Calculated densities of states near the Fermi level of crystals that contain germanium

The following values are calculated, not measured: densities of states near the Fermi level for 9 crystals that contain germanium, obtained with LDA in GPAW 26.7.0. The geometries used here come from an earlier relaxation with rev-vdW-DF2. Note that the mean atomic mass column comes from the chemical formula, not from the calculations.

```
crystal	structure	DOS within 0.2 eV of the Fermi level (states/eV per atom)	mean atomic mass (u)
ScGe2AsO5	P3m1	0.30	38.3
ScGe2SbO5	P3m1	0.24	43.6
Ge2SnC3	P3m1	0.19	50.0
Si3Ge2Sn2C3	P3m1	0.17	50.3
ScGe2BiO5	P3m1	0.25	53.2
Ge3Sn2C3	P3m1	0.32	61.4
Ge2Sn2Se3S3	C2/m	0.39	71.6
VGe2Bi	R3m	0.80	101.3
GaInGe2Te5	P3m1	0.34	107.5
```

On the whole, the mean atomic mass follows the density of states near the Fermi level: where the density of states near the Fermi level is higher, the mean atomic mass is usually higher too. This does not hold for ScGe2AsO5 and Si3Ge2Sn2C3. Although the density of states near the Fermi level of ScGe2AsO5 is higher (0.30 states/eV per atom compared with 0.17 states/eV per atom), its mean atomic mass is lower (38.3 u compared with 50.3 u).

At the upper end of the density of states near the Fermi level values is VGe2Bi with 0.80 states/eV per atom. At the lower end is Si3Ge2Sn2C3 with 0.17 states/eV per atom. Going down the group in the series ScGe2AsO5 0.30 states/eV per atom, ScGe2SbO5 0.24 states/eV per atom, ScGe2BiO5 0.25 states/eV per atom, the density of states near the Fermi level does not change in one direction.